Computed work function and density of states near the Fermi level for a set of films with (010) faces

Here you find 6 films with (010) faces with their work function and density of states near the Fermi level, each calculated with rVV10 in VASP. Before these calculations, another method, PBE, relaxed the structures.

```
crystal          crystal structure                    film  work function (eV)  DOS within 0.2 eV of the Fermi level (states/eV per atom)
Fe6CoPd(010)                     –  8 Å, Pd at the surface                 5.1                                                      1.005
Fe3Co(010)                       –  8 Å, Co at the surface                 5.1                                                      0.961
NiPd2IrGe2(010)             P2_1/m                   3.8 Å                 5.0                                                      0.750
ZrTiSi2(010)                P2_1/m                   7.4 Å                 3.9                                                      0.624
Ca2CdPd(010)                     –  8 Å, Ca at the surface                 3.1                                                      0.618
NiPtSi2(010)                Pmc2_1                  17.6 Å                 4.9                                                      0.446
```

The density of states near the Fermi level is highest for Fe6CoPd(010), at 1.005 states/eV per atom, and lowest for NiPtSi2(010), at 0.446 states/eV per atom. Sort the table by density of states near the Fermi level, and the work function mostly increases along with it. The tendency breaks for ZrTiSi2(010) and NiPtSi2(010). With 0.624 states/eV per atom against 0.446 states/eV per atom, the density of states near the Fermi level of ZrTiSi2(010) is higher, yet its work function (3.9 eV) is smaller than that of NiPtSi2(010) (4.9 eV).